### Table of maximum gap near the Fermi level and maximum atomic spin moment for point defects in crystals that contain sulfur

For 9 point defects in crystals that contain sulfur, the maximum gap near the Fermi level and maximum atomic spin moment below were calculated with HSE06 using VASP 6.6.1. Before these calculations, each structure was relaxed with r2SCAN+D3(BJ).

| crystal | crystal structure | defect | max. gap near the Fermi level (eV) | max. spin moment of an atom (μB) |
|---|---|---|---|---|
| Sn4SeS7 | Cm | 7.14% As | 0.611 | 0.276 |
| Sb2S3 | C2/m | Pb-doped, cell of 30 atoms | 1.119 | 0.097 |
| Ga2In2Se3S | P3m1 | Mn-doped, cell of 32 atoms | 1.089 | 4.281 |
| GeSnSe3S | P3m1 | P-doped, cell of 24 atoms | 0.204 | 0.295 |
| Sn2SeS3 | Cm | 5.56% As | 0.608 | 0.276 |
| Sn2Se3S | P2/m | P-doped, cell of 24 atoms | 0.362 | 0.302 |
| Ga3InS4 | P3m1 | As-doped, cell of 32 atoms | 1.256 | 0.215 |
| GaS | R-3m | 7.14% C | 1.314 | 0.172 |
| MoSeS | P-6m2 | Cl-doped, cell of 24 atoms | 0.950 | 0.232 |

- GaS with 7.14% C has the largest maximum gap near the Fermi level in the table (1.314 eV), P-doped GeSnSe3S the smallest maximum gap near the Fermi level (0.204 eV).
- The maximum gap near the Fermi level mostly falls as the maximum atomic spin moment rises, being smaller in crystals whose maximum atomic spin moment is larger.
- Mn-doped Ga2In2Se3S is an exception: its maximum atomic spin moment is larger than that of Sn2SeS3 with 5.56% As (4.281 μB against 0.276 μB), yet its maximum gap near the Fermi level is larger (1.089 eV against 0.608 eV).
- Averaged over the 4 crystals that contain tin, the maximum gap near the Fermi level is 0.446 eV. Over the others it is 1.146 eV.